The table below lists the minimum direct gap, electron affinity and ionisation energy of 11 sheets that contain selenium, calculated with PBE0@PBE in GPAW. These values refer to structures relaxed beforehand with PBE+D3(BJ).

| crystal | form | minimum direct gap (eV) | electron affinity (eV) | ionisation energy (eV) |
|---|---|---|---|---|
| Bi4Se3S3 | 2 layers | 1.603 | 4.76 | 6.37 |
| Sn3Se2S4 | single layer | 2.387 | 4.67 | 7.03 |
| Zr3HfSe8 | 3 layers | 1.739 | 4.55 | 6.29 |
| Zr3Se2S4 | single layer | 2.518 | 4.50 | 6.76 |
| ZrHfSe4 | 2 layers | 1.793 | 4.49 | 6.24 |
| HfSe2 | parallel, Se over a deeper Se | 3.060 | 4.40 | 6.26 |
| As2Se3 | single layer | 1.966 | 3.87 | 5.77 |
| InSe | 4 layers | 2.514 | 3.68 | 6.14 |
| W2SeS3 | 2 layers | 2.761 | 3.53 | 6.07 |
| WMoSe4 | 4 layers | 2.327 | 3.37 | 5.41 |
| WSe2 | 2 layers | 2.917 | 3.11 | 5.52 |

There is a general tendency for the ionisation energy to be higher in crystals whose electron affinity is larger, with some departures. One departure from the trend: Bi4Se3S3 has a larger electron affinity than Sn3Se2S4 (4.76 eV versus 4.67 eV), while its ionisation energy is lower (6.37 eV versus 7.03 eV). Of the crystals listed, Bi4Se3S3 has the largest electron affinity, at 4.76 eV, while WSe2 has the smallest, at 3.11 eV.